Maximum atomic spin moment, Fermi velocity and degree of spin polarisation near the Fermi level for a set of crystals that contain sulfur

For 10 crystals that contain sulfur, the table gives maximum atomic spin moment, Fermi velocity and degree of spin polarisation near the Fermi level. The values come from PBE calculations run in VASP.

| crystal | structure | max. spin moment of an atom (μB) | mean Fermi velocity (×10⁵ m/s) | degree of spin polarisation (%) |
|---|---|---|---|---|
| MnCoS2 | R-3m | 4.00 | 4.3 | 11 |
| CaMnSO | Pmmm | 3.58 | 3.6 | 40 |
| Mn2TeS | R3m | 4.35 | 1.8 | 49 |
| CaCoSO | Pmmm | 1.73 | 3.2 | 75 |
| LiMnS2 | R-3m | 3.73 | 3.4 | 86 |
| TbS | rock salt | 5.53 | 1.0 | 89 |
| HoS | rock salt | 3.42 | 1.0 | 90 |
| LiVS2 | P-3m1 | 1.81 | 1.0 | 96 |
| KDyS2 | R-3m | 4.75 | 0.6 | 100 |
| NaDyS2 | R-3m | 4.75 | 0.6 | 100 |

Averaged over the 4 crystals that contain manganese, the degree of spin polarisation near the Fermi level is 46 %. The remaining crystals average 92 %. Crystals with a higher degree of spin polarisation near the Fermi level mostly have a lower Fermi velocity. The trend does not hold for LiMnS2 and Mn2TeS. Although the degree of spin polarisation near the Fermi level of LiMnS2 is higher (86 % versus 49 %), its Fermi velocity is higher (3.4 ×10⁵ m/s versus 1.8 ×10⁵ m/s).